# Table of densities of states near the Fermi level for crystals of space group P3m1

This entry collects densities of states near the Fermi level for 16 crystals of space group P3m1. The values come from LDA calculations carried out in CP2K 2026.2. Before these calculations, the structures had been relaxed using PBEsol. No calculation is needed for the mean atomic mass, which is determined by the formula.

\begin{tabular}{lrr}
\hline
crystal & DOS within 0.2 eV of the Fermi level (states/eV per atom) & mean atomic mass (u) \\
\hline
GaInSbAs & 0.113 & 95.3 \\
AlGaAsN & 0.104 & 46.4 \\
AlInSbN & 0.238 & 69.4 \\
TiCr3Al2C2 & 0.592 & 35.2 \\
VSiC2 & 0.430 & 25.8 \\
B4SbN3 & 0.116 & 25.9 \\
CoCu2Ag & 1.319 & 73.5 \\
SiGe2C & 0.197 & 46.3 \\
MnCrAsP & 0.770 & 53.2 \\
In2PN & 0.131 & 68.7 \\
B4PN3 & 0.067 & 14.5 \\
B4AsN3 & 0.196 & 20.0 \\
ZrCrCN & 0.934 & 42.3 \\
Si4GeC & 0.134 & 32.8 \\
CrMoCN & 0.482 & 43.5 \\
Si2C & 0.216 & 22.7 \\
\hline
\end{tabular}

In terms of density of states near the Fermi level, CoCu2Ag comes top with 1.319 states/eV per atom and B4PN3 bottom with 0.067 states/eV per atom. No clear trend links the mean atomic mass to the density of states near the Fermi level among these crystals. Averaged over the 4 crystals that contain chromium, the density of states near the Fermi level is 0.695 states/eV per atom, compared with 0.272 states/eV per atom for the others.